Table of crystals of space group P4/mmm that contain cobalt with computed Fermi velocity and density of states near the Fermi level

Here we have 16 crystals of space group P4/mmm that contain cobalt. Their Fermi velocity and density of states near the Fermi level were computed with PBE, using FLEUR. The geometries come from an earlier relaxation with PBEsol.

| crystal | mean Fermi velocity (×10⁵ m/s) | DOS within 0.2 eV of the Fermi level (states/eV per atom) |
|---|---|---|
| MnGa2Co | 4.3 | 0.44 |
| AlCo2Ag | 1.9 | 1.17 |
| Co2IrRu | 4.1 | 1.23 |
| NbCo2Cu | 4.0 | 0.20 |
| CoRuSi2 | 3.9 | 0.45 |
| Co3Cu | 2.9 | 1.06 |
| Al2CoW | 4.2 | 0.52 |
| Co3Ir | 2.9 | 1.37 |
| CrCo | 4.1 | 0.78 |
| CoIrSi2 | 3.5 | 0.69 |
| CoPdSi2 | 4.3 | 0.65 |
| FeCo3 | 3.2 | 1.04 |
| Mn2CoAu | 4.9 | 0.48 |
| TiZn2Co | 3.0 | 0.90 |
| FeCo2Cu | 3.5 | 0.69 |
| TaAlCo2 | 3.6 | 0.73 |

Of all entries, Mn2CoAu has the highest Fermi velocity, at 4.9 ×10⁵ m/s, and AlCo2Ag the lowest, at 1.9 ×10⁵ m/s. If you compare crystals two at a time, the one with the higher Fermi velocity mostly has the lower density of states near the Fermi level. The tendency does not hold for Co2IrRu compared with CoIrSi2. Although the Fermi velocity of Co2IrRu is higher, at 4.1 ×10⁵ m/s against 3.5 ×10⁵ m/s, its density of states near the Fermi level of 1.23 states/eV per atom is higher than the 0.69 states/eV per atom of CoIrSi2.